Calculated values of ionisation energy, surface energy, band gap and mean nearest-neighbour distance follow for 9 films that contain sulfur. Method: r2SCAN. Program: VASP.

| crystal | crystal structure | film | ionisation energy (eV) | surface energy (J/m²) | band gap (eV) | mean nearest-neighbour distance (Å) |
|---|---|---|---|---|---|---|
| Pb2SeS(110) | P4/mmm | 12.0 Å | 4.6 | 0.19 | 1.5 | 2.77 |
| NaYS2(11-20) | R-3m | 5.9 Å | 4.7 | 1.04 | 2.0 | 2.68 |
| Sn3TeSeS(11-20) | P3m1 | 6.4 Å | 4.6 | 0.32 | 0.6 | 2.67 |
| HgPbS2(11-20) | R3m | 8.2 Å | 5.4 | 0.22 | 1.7 | 2.55 |
| Cd5HgS6(010) | Cm | 18.9 Å | 6.1 | 0.45 | 1.5 | 2.52 |
| CdS(110) | zinc blende | 6.2 Å | 6.1 | 0.49 | 2.2 | 2.49 |
| Zn2CdS3(100) | Cmc2_1 | 17.8 Å | 6.5 | 0.47 | 2.6 | 2.34 |
| ZnS(10-10) | wurtzite | 6.6 Å | 6.2 | 0.48 | 2.9 | 2.25 |
| CaSO4(001) | Cmcm | 3.5 Å | 7.2 | 0.48 | 5.6 | 1.63 |

- The band gap ranges from 0.6 eV for Sn3TeSeS(11-20) to 5.6 eV for CaSO4(001).
- The trend is positive. Crystals whose band gap is larger usually show a higher ionisation energy.
- Compare NaYS2(11-20) and Cd5HgS6(010). Band gap: 2.0 eV and 1.5 eV. Ionisation energy: 4.7 eV and 6.1 eV. So NaYS2(11-20) has the larger band gap but the lower ionisation energy.